The following data cover 16 crystals that contain phosphorus. Their minimum direct gaps were calculated with LDA, using FLEUR. Each structure had first been relaxed with PBE. The column of mean atomic mass follows directly from each formula rather than from the calculations.

```
crystal,structure,mean atomic mass (u),minimum direct gap (eV)
BaPI,Cc,98,0.27
In2PCl,Pmn2_1,74,0.36
Ga3As2P,I-4m2,65,0.36
Ga4P3N,P-4m2,48,0.38
GaIn2P3,I-4m2,65,0.41
Li2Zn2AsP,R3m,42,0.74
Ga6AsP5,P3m1,54,0.79
AlIn3P4,P-43m,62,0.86
AlBP2,P3m1,25,1.18
AlInP2,P-4m2,51,1.36
B2PN,R3m,17,1.44
LiBeP,P4/nmm,16,1.53
Mg2PCl,P3m1,29,1.53
Ca6SbPCl6,P4/mmm,43,1.60
Mg2PI,P3m1,52,1.92
AlP,wurtzite,29,2.20
```

Of the crystals listed, AlP has the largest minimum direct gap (2.20 eV) and BaPI the smallest minimum direct gap (0.27 eV). On the whole, a larger minimum direct gap goes with a lower mean atomic mass.

Mg2PI is an exception: its minimum direct gap is larger than that of AlBP2 (1.92 eV against 1.18 eV), yet its mean atomic mass is higher (52 u against 25 u). The 4 crystals that contain gallium have a mean minimum direct gap of 0.48 eV, against 1.25 eV for the rest.